### A table of minimum direct gap and effective electron mass for crystals of four elements

We calculated the minimum direct gap and effective electron mass for 7 crystals of four elements, using WC in GPAW, and collected the results in the table that follows. The starting point is a set of structures relaxed with PBEsol, a different method from the one behind these results. Unlike the other columns, the mean atomic mass follows from the formula alone.

<table>
<tr><th>crystal</th><th>structure</th><th>mean atomic mass (u)</th><th>minimum direct gap (eV)</th><th>electron mass (mₑ)</th></tr>
<tr><td>NaYSO</td><td>Pmm2</td><td>40</td><td>1.978</td><td>0.497</td></tr>
<tr><td>ScAlGa2O6</td><td>R-3</td><td>31</td><td>3.797</td><td>0.392</td></tr>
<tr><td>Si2SnCO8</td><td>Imm2</td><td>26</td><td>2.400</td><td>0.344</td></tr>
<tr><td>AlGaIn2O6</td><td>P-6m2</td><td>42</td><td>2.132</td><td>0.233</td></tr>
<tr><td>Zn3CdSeS3</td><td>Pm</td><td>60</td><td>1.468</td><td>0.135</td></tr>
<tr><td>Pb3TeSeS</td><td>P3m1</td><td>143</td><td>0.392</td><td>0.122</td></tr>
<tr><td>LiIn2AgSe4</td><td>I-4</td><td>83</td><td>0.752</td><td>0.106</td></tr>
</table>

Of all the crystals here, the effective electron mass is largest for NaYSO (0.497 mₑ) and smallest for LiIn2AgSe4 (0.106 mₑ). On the whole, the higher the mean atomic mass, the smaller the effective electron mass, as a rule rather than without fail. An exception is NaYSO: its mean atomic mass is higher than that of Si2SnCO8 (40 u against 26 u), yet its effective electron mass is larger (0.497 mₑ against 0.344 mₑ).